**A look at elastic constant C12, elastic constant C13 and Poisson's ratio in crystals of two elements**

Calculations with SevenNet-l3i5 in SevenNet give the elastic constant C12, elastic constant C13 and Poisson's ratio of 10 crystals of two elements, collected in the table below.

```
crystal,C12 (GPa),C13 (GPa),Poisson's ratio
NaO3 (I4/mcm),31.76,9.5,0.34
SiGe3 (P-4m2),44.93,52.8,0.30
Si11Ge3 (R3m),59.33,51.5,0.28
FePb2 (I4/mcm),62.74,67.2,0.44
ZnF2 (rutile),83.23,82.2,0.35
Nb5Se4 (I4/m),93.59,70.7,0.35
Pd4W (I4/m),160.56,176.1,0.37
AlPd7 (I4/mmm),163.94,160.2,0.38
CuRu3 (P4/mmm),217.06,251.2,0.36
Ru2P (P-62m),287.92,200.6,0.45
```

Ru2P tops the list for Poisson's ratio with 0.45, while Si11Ge3 comes last with 0.28. By and large, the higher the Poisson's ratio, the higher the elastic constant C12. FePb2 and CuRu3 go against this tendency. FePb2 has the higher Poisson's ratio (0.44 against 0.36), yet its elastic constant C12 is lower than that of CuRu3: 62.74 GPa compared with 217.06 GPa.